**Calculation record: maximum gap near the Fermi level, distance to the site's neighbours and change in volume per atom of point defects in crystals that contain selenium**

This table contains 12 point defects in crystals that contain selenium. For each, the maximum gap near the Fermi level, distance to the site's neighbours and change in volume per atom were calculated with r2SCAN in VASP.

```
crystal        crystal structure                      defect  max. gap near the Fermi level (eV)  mean distance to neighbours (Å)  change in volume (%)
CdAg2GeTe2Se2                 C2  Pb-doped, cell of 32 atoms                               0.274                             3.01                   2.3
Cu2ZnSnSe4                 I-42m  Cl-doped, cell of 32 atoms                               0.292                             2.62                   0.7
GaAgSe2                    I-42d                      25% Pb                               0.361                             2.80                   6.0
ZrSeS                       Imma  Cl-doped, cell of 24 atoms                               0.614                             2.73                  -0.8
Cd3TeSe2                    P3m1                     12.5% P                               0.778                             2.50                  -1.4
Zn5HgSe6                      Pm                    8.33% Cl                               0.884                             2.68                   2.3
Cd2TeSe                   Pmn2_1                     12.5% I                               0.923                             3.08                   1.6
Cd5Se2S3                   I-4m2                      10% Ag                               1.066                             2.57                  -1.0
Zn2Cd2SeS3                    Pm                    8.33% Sb                               1.105                             2.65                   2.1
MgPbSe2                     R-3m  Ag-doped, cell of 28 atoms                               1.193                             2.87                  -0.2
LuTlSe2                     R-3m                     7.14% P                               1.241                             2.76                  -1.4
Zn2SeS                     P-4m2   I-doped, cell of 32 atoms                               2.077                             2.81                   4.6
```

No consistent trend connects the change in volume per atom with the maximum gap near the Fermi level here. The 4 crystals that contain sulfur have a mean maximum gap near the Fermi level of 1.216 eV, the others a mean of 0.743 eV. I-doped Zn2SeS shows the largest maximum gap near the Fermi level in the table, 2.077 eV. The smallest maximum gap near the Fermi level, 0.274 eV, belongs to Pb-doped CdAg2GeTe2Se2.